### Calculated electron affinity, ionisation energy and minimum direct gap of films that contain gallium

For 12 films that contain gallium, the electron affinity, ionisation energy and minimum direct gap were computed with HSE06 using VASP 6.6.1, and the results are given in the table. The geometries come from an earlier relaxation with LDA.

| crystal | crystal structure | film | electron affinity (eV) | ionisation energy (eV) | minimum direct gap (eV) |
|---|---|---|---|---|---|
| Ga2S3(100) | Imm2 | 3.6 Å | 3.10 | 6.89 | 3.861 |
| Ga3SbP2(11-20) | P3m1 | 7.9 Å | 3.86 | 5.33 | 1.917 |
| GaCuSe2(110) | I-42d | 7.8 Å | 3.57 | 5.77 | 2.200 |
| Al3GaAsP3(11-20) | R3m | 7.8 Å | 4.05 | 6.02 | 2.290 |
| GaInSb2(100) | Pmn2_1 | 8.8 Å | 3.58 | 5.13 | 1.905 |
| GaSb(110) | zinc blende | 17.1 Å | 3.71 | 4.83 | 1.473 |
| AlGaSbAs(11-20) | P3m1 | 8.3 Å | 3.76 | 5.39 | 1.982 |
| GaInAsP(11-20) | R3m | 8.1 Å | 3.64 | 5.48 | 2.121 |
| GaAs(110) | Pa-3 | 9.7 Å | 4.06 | 4.99 | 0.934 |
| Ga4BiSbP2(11-20) | – | 8 Å, Bi at the surface | 3.51 | 4.91 | 1.820 |
| Ga4SbAsP2(11-20) | – | 8 Å, As at the surface | 3.81 | 5.40 | 1.859 |
| InGaZnO4(11-20) | R3m | 8.2 Å | 3.97 | 7.11 | 3.295 |

Values of the minimum direct gap extend from 3.861 eV in the case of Ga2S3(100) to 0.934 eV in the case of GaAs(110). In most cases, a crystal with a larger minimum direct gap than another also has the higher ionisation energy of the two. Compared with Ga4SbAsP2(11-20), Ga3SbP2(11-20) has a larger minimum direct gap (1.917 eV versus 1.859 eV) but a lower ionisation energy (5.33 eV versus 5.40 eV), contrary to the general pattern.